**Crystals of space group Pmm2 and their minimum direct gaps**

For 7 crystals of space group Pmm2, the minimum direct gaps were calculated with PBE+U. The program used was Quantum ESPRESSO. The table below shows the results. All structures had first been relaxed with PBEsol. The properties were then calculated with another method. The mean atomic mass follows from the chemical formula alone, so it is not a calculated result.

```
crystal,minimum direct gap (eV),mean atomic mass (u)
ZrHf2TiO8,2.675,52
ZrTiGe2O6,2.251,38
Ba2HfTiO6,2.879,60
SrCaZrTiO6,3.169,36
ZrHf2GeO8,1.204,54
SrZrTiPbO6,3.152,53
BaSrZrTiO6,2.812,46
```

There is no clear trend linking the mean atomic mass to the minimum direct gap in this set of crystals.